Here are the work function, density of states near the Fermi level and mean nearest-neighbour distance I calculated for 16 films that contain copper, using LDA as implemented in SIESTA 5.4.2.

| crystal | crystal structure | film | work function (eV) | DOS within 0.2 eV of the Fermi level (states/eV per atom) | mean nearest-neighbour distance (Å) |
|---|---|---|---|---|---|
| CuO(101) | P4_2/mmc | 12.6 Å | 5.8 | 0.583 | 1.868 |
| CoCu(11-20) | WC type | 6.1 Å | 4.7 | 1.171 | 2.331 |
| Ni2Cu5(100) | C2/m | 8.2 Å | 4.8 | 0.641 | 2.410 |
| Ni3Cu2Pt(11-20) | – | 7 Å, Pt at the surface | 5.0 | 1.344 | 2.410 |
| Ni2Cu3(111) | – | 10 Å, Ni at the surface | 5.3 | 0.999 | 2.433 |
| NiCu4Au2(001) | – | 8 Å, Au at the surface | 5.3 | 0.387 | 2.465 |
| Ga6In4Cu5(110) | – | 10 Å, In at the surface | 4.3 | 0.317 | 2.465 |
| Cu3Au3Si2(100) | – | 7 Å, Au at the surface | 5.2 | 0.384 | 2.472 |
| Zn3Cu3Si2(100) | – | 7 Å, Zn at the surface | 4.4 | 0.237 | 2.473 |
| Cu3Rh(110) | – | 10 Å, Rh at the surface | 5.0 | 0.890 | 2.473 |
| Cu3Sb2(111) | – | 10 Å, Sb at the surface | 3.4 | 0.325 | 2.491 |
| Mg2Al3Cu2Ge(001) | – | 14 Å, Ge at the surface | 4.7 | 0.302 | 2.498 |
| MgAl2Cu(001) | – | 14 Å, Al at the surface | 4.2 | 0.353 | 2.514 |
| TiCu(001) | P4/nmm | 17.5 Å | 3.6 | 0.917 | 2.524 |
| Mg2TiAl3Cu2(001) | – | 14 Å, Ti at the surface | 2.4 | 0.635 | 2.526 |
| Cu3Au3Pb2Sb4(10-10) | – | 11 Å, Pb at the surface | 3.9 | 0.348 | 2.680 |

The largest mean nearest-neighbour distance belongs to Cu3Au3Pb2Sb4(10-10) and the smallest mean nearest-neighbour distance belongs to CuO(101), with values of 2.680 Å and 1.868 Å. The work function tends to move opposite to the mean nearest-neighbour distance, in the sense that crystals whose mean nearest-neighbour distance is larger mostly have a smaller work function. An example that does not follow the pattern is NiCu4Au2(001), whose mean nearest-neighbour distance of 2.465 Å exceeds the 2.331 Å of CoCu(11-20), while the work function of NiCu4Au2(001) (5.3 eV) is larger than that of CoCu(11-20) (4.7 eV). For Cu3Au3Si2(100) and Cu3Sb2(111) the mean nearest-neighbour distance is nearly the same, 2.472 Å against 2.491 Å, whereas the work function differs markedly, 5.2 eV against 3.4 eV.